**Calculated work function and density of states near the Fermi level for films with (001) faces**

Listed are 12 films with (001) faces with their work function and density of states near the Fermi level, as calculated with rSCAN in GPAW 26.7.0. Structural relaxation preceded these calculations and was done with PBEsol.

| crystal | crystal structure | film | work function (eV) | DOS within 0.2 eV of the Fermi level (states/eV per atom) |
|---|---|---|---|---|
| InAs(001) | rock salt | 14.1 Å | 4.72 | 0.56 |
| W3Si4Ge2(001) | C2/m | 18.0 Å | 4.13 | 0.35 |
| Cu2Au(001) | – | 11 Å, Au at the surface | 5.09 | 0.28 |
| CuAsS(001) | Pnma | 8.1 Å | 5.07 | 0.52 |
| Y(001) | – | 8 Å, Y at the surface | 3.00 | 2.29 |
| Ga(001) | Cmce | 11.2 Å | 4.24 | 0.22 |
| TiSi2(001) | Cmcm | 5.3 Å | 4.56 | 0.47 |
| MnGe(001) | P2_13 | 4.7 Å | 4.46 | 0.49 |
| Au(001) | fcc | 4.1 Å | 5.35 | 0.35 |
| ScSe(001) | rock salt | 13.5 Å | 3.12 | 0.56 |
| Ir3Ge2Pb(001) | – | 9 Å, Pb at the surface | 4.41 | 0.56 |
| Pd(001) | fcc | 15.5 Å | 5.18 | 2.01 |

There is no evident relation between the work function and the density of states near the Fermi level among the crystals listed. The highest density of states near the Fermi level is found for Y(001) and the lowest density of states near the Fermi level for Ga(001), at 2.29 states/eV per atom and 0.22 states/eV per atom. With almost equal work function, 5.09 eV for Cu2Au(001) and 5.18 eV for Pd(001), the two differ clearly in density of states near the Fermi level: 0.28 states/eV per atom against 2.01 states/eV per atom.